**Crystals of 5 elements: band gaps**

We calculated the band gaps of 9 crystals of 5 elements with vdW-DF, using SIESTA, and collect the values below. The crystal structures had been relaxed with r2SCAN before these calculations. The mean atomic mass column is computed from the chemical formula alone.

\begin{tabular}{lrrr}
\hline
crystal & structure & band gap (eV) & mean atomic mass (u) \\
\hline
KSrGeO3F & P-6m2 & 2.891 & 38.0 \\
KCdGeO3F & P-6m2 & 1.071 & 41.6 \\
KBaGeO3F & P-6m2 & 2.961 & 45.2 \\
BaSrTiNbO6 & Pmmm & 0.000 & 46.2 \\
AlGa3InAs4P & Cm & 0.678 & 68.2 \\
AlGa2In2As4P & Cm & 0.527 & 72.7 \\
Zr2Hf2TaNbN6 & Amm2 & 0.000 & 74.8 \\
Zn2Cu4GeSnSe8 & Amm2 & 0.000 & 75.5 \\
AlGaIn3As4P & Cm & 0.379 & 77.2 \\
\hline
\end{tabular}

As the mean atomic mass grows, the band gap tends to fall, though not in every case. AlGa2In2As4P and BaSrTiNbO6 go against this tendency. AlGa2In2As4P has the higher mean atomic mass (72.7 u against 46.2 u), yet its band gap, 0.527 eV, is larger than that of BaSrTiNbO6, 0.000 eV. Likewise, AlGaIn3As4P has a higher mean atomic mass than Zr2Hf2TaNbN6 (77.2 u against 74.8 u), and still its band gap is larger: 0.379 eV for AlGaIn3As4P, 0.000 eV for Zr2Hf2TaNbN6. The 3 crystals that contain fluorine have a mean band gap of 2.308 eV, the others one of 0.264 eV.